**Point defects in crystals that contain germanium: maximum gap near the Fermi level and maximum atomic spin moment**

Below are 9 point defects in crystals that contain germanium, each with its maximum gap near the Fermi level and maximum atomic spin moment as calculated with LDA in VASP. All structures were first relaxed with PBEsol. The calculations here then started from them.

| crystal | crystal structure | defect | max. gap near the Fermi level (eV) | max. spin moment of an atom (μB) |
|---|---|---|---|---|
| Na3AlGeSe | Ima2 | Na vacancy (6-fold site), cell of 23 atoms | 0.382 | 0.129 |
| GeSn3O8 | Immm | Sn vacancy (site 1 of 2), cell of 23 atoms | 1.090 | 0.506 |
| TiPtGe | I-4m2 | Ge interstitial, +0.8% biaxial strain in the (001) plane, cell of 25 atoms | 0.361 | 0.001 |
| Si3GeO8 | C2 | Si vacancy (site 2 of 2), cell of 23 atoms | 2.755 | 0.788 |
| Si3Ge3N8 | P3 | N vacancy (site 3 of 8), cell of 27 atoms | 2.222 | 0.099 |
| Zr3GeO8 | I-42m | Nb-doped, cell of 24 atoms | 3.129 | 0.817 |
| SiGeN2O | P2_1 | 8.33% S | 1.961 | 0.291 |
| GeC | P3m1 | Ge vacancy (site 4 of 5), cell of 29 atoms | 1.412 | 0.002 |
| Si2GeN4 | Cc | Ge vacancy, cell of 27 atoms | 2.826 | 0.470 |

Crystals with a larger maximum gap near the Fermi level mostly have a larger maximum atomic spin moment too. The N vacancy in Si3Ge3N8 and the Sn vacancy in GeSn3O8 go against this. The N vacancy in Si3Ge3N8 has the larger maximum gap near the Fermi level, 2.222 eV to 1.090 eV, while its maximum atomic spin moment of 0.099 μB is smaller than the 0.506 μB of the Sn vacancy in GeSn3O8. The maximum atomic spin moment ranges from 0.001 μB for the Ge interstitial in TiPtGe up to 0.817 μB for Nb-doped Zr3GeO8.